Table of maximum gap near the Fermi level, distance to the site's neighbours and change in volume per atom for point defects in crystals that contain phosphorus

Listed here are 16 point defects in crystals that contain phosphorus with their maximum gap near the Fermi level, distance to the site's neighbours and change in volume per atom, all calculated with PBEsol using the unnamed code.

| crystal | crystal structure | defect | max. gap near the Fermi level (eV) | mean distance to neighbours (Å) | change in volume (%) |
|---|---|---|---|---|---|
| Al4Ga3AsP6 | R3m | Pb-doped, cell of 42 atoms | 0.6 | 2.66 | 1.99 |
| Ga5As3P2 | R3m | Si-doped, cell of 40 atoms | 0.6 | 2.37 | -0.22 |
| B3PC6N2 | P1 | O-doped, cell of 48 atoms | 0.7 | 1.74 | 0.98 |
| ZnSnP2 | I-42d | 10% In | 0.7 | 2.54 | 2.13 |
| CuP2 | P2_1/c | Zn-doped, cell of 24 atoms | 0.7 | 2.42 | 1.13 |
| Be3P2 | Ia-3 | Cu-doped, cell of 40 atoms | 0.7 | 2.29 | 0.13 |
| AlGa5As3P3 | Pm | Si-doped, cell of 24 atoms | 0.9 | 2.39 | -0.18 |
| BaLiP | P-62m | C-doped, cell of 27 atoms | 0.9 | 3.04 | -1.77 |
| GaInP2 | P-4m2 | Cd-doped, cell of 32 atoms | 0.9 | 2.52 | 1.12 |
| Al4Ga3P7 | R3m | Pb-doped, cell of 42 atoms | 1.0 | 2.66 | 1.98 |
| Na2Ge3P3 | C2/m | Sb-doped, cell of 48 atoms | 1.0 | 2.65 | 1.15 |
| AlIn3P4 | P-43m | Si-doped, cell of 32 atoms | 1.1 | 2.30 | -0.11 |
| GaP | wurtzite | B-doped, cell of 36 atoms | 1.2 | 2.05 | -2.82 |
| Ga7As3P4 | R3 | Zn-doped, cell of 28 atoms | 1.2 | 2.38 | -0.33 |
| Na3InP2O8 | C2/m | Ge-doped, cell of 56 atoms | 3.2 | 1.75 | 1.61 |
| Li2PNO2 | Cmc2_1 | 25% C | 4.1 | 1.73 | 2.23 |

The change in volume per atom ranges from -2.82 % for B-doped GaP to 2.23 % for Li2PNO2 with 25% C. No clear pattern links the distance to the site's neighbours to the change in volume per atom in these data.